# Calculated volume per atom and density for crystals that contain nickel

Calculations with r2SCAN in VASP gave the volume per atom and density listed here. The table holds 11 crystals that contain nickel. Mean atomic mass comes from the formula alone. No calculation is needed.

| crystal | structure | mean atomic mass (u) | volume per atom (Å³) | density (g/cm³) |
|---|---|---|---|---|
| NiSi | P6_3/mmc | 43 | 15.1 | 4.786 |
| NiIrSi4 | P4/mmm | 61 | 14.1 | 7.119 |
| La2CdNiO6 | R-3 | 54 | 12.7 | 7.140 |
| NiGe | CsCl type | 66 | 12.7 | 8.616 |
| Ni2SiGe | P2_1/m | 55 | 12.6 | 7.184 |
| AlNi | Cmcm | 43 | 12.2 | 5.819 |
| Al6Ni5Rh | P4/mmm | 47 | 12.0 | 6.440 |
| VGaNi2 | Heusler | 60 | 11.8 | 8.345 |
| AlNi | P4/mmm | 43 | 11.7 | 6.069 |
| TaVNi6 | P2_1/m | 73 | 11.5 | 10.556 |
| Co6Ni2SiGe3 | Pm | 60 | 11.2 | 8.873 |

Mean atomic mass and density tend to go together. Where the mean atomic mass is higher, the density is usually higher too. Compare NiIrSi4 with Ni2SiGe. NiIrSi4 has the higher mean atomic mass: 61 u against 55 u. Its density is lower, though: 7.119 g/cm³ against 7.184 g/cm³. Density is the mean atomic mass divided by the volume per atom. With mass in u and volume in Å³, multiply by 1.6605 to get g/cm³. TaVNi6 has the highest density, at 10.556 g/cm³. NiSi has the lowest, at 4.786 g/cm³.